## The shear modulus, Debye temperature and mean nearest-neighbour distance of crystals of space group P4_2/mmc

Below, 11 crystals of space group P4_2/mmc are compared by their shear modulus, Debye temperature and mean nearest-neighbour distance, each calculated with MACE-MPA-0 as implemented in MACE 0.3.16.

| crystal | shear modulus (GPa) | elastic Debye temperature (K) | mean nearest-neighbour distance (Å) |
|---|---|---|---|
| VMn2Al | 106.02 | 585.8 | 2.5062 |
| LaTiAlPbO6 | 101.13 | 542.8 | 2.1001 |
| BaSrZrSnO6 | 83.71 | 504.2 | 2.2576 |
| SrTiSnPbO6 | 86.94 | 492.8 | 2.1574 |
| HfCoNiSi2 | 87.21 | 442.6 | 2.3837 |
| BaSrZrPbO6 | 68.42 | 427.2 | 2.2920 |
| CuO | 26.76 | 321.1 | 1.9591 |
| ReW3 | 95.97 | 298.2 | 2.5871 |
| PdS | 22.31 | 243.1 | 2.3557 |
| MnPtSn | 32.27 | 220.8 | 2.7200 |
| MnPtAs | 24.93 | 204.0 | 2.6242 |

The Debye temperature and the shear modulus tend to rise together, with a higher Debye temperature generally accompanied by a higher shear modulus. Not every crystal follows this pattern. Compare BaSrZrSnO6 and ReW3, whose Debye temperature values are 504.2 K and 298.2 K, respectively. Although the Debye temperature of BaSrZrSnO6 is higher, its shear modulus (83.71 GPa) is lower than that of ReW3 (95.97 GPa). The mean Debye temperature is 487.6 K among the 3 crystals that contain lead and 352.5 K among the rest.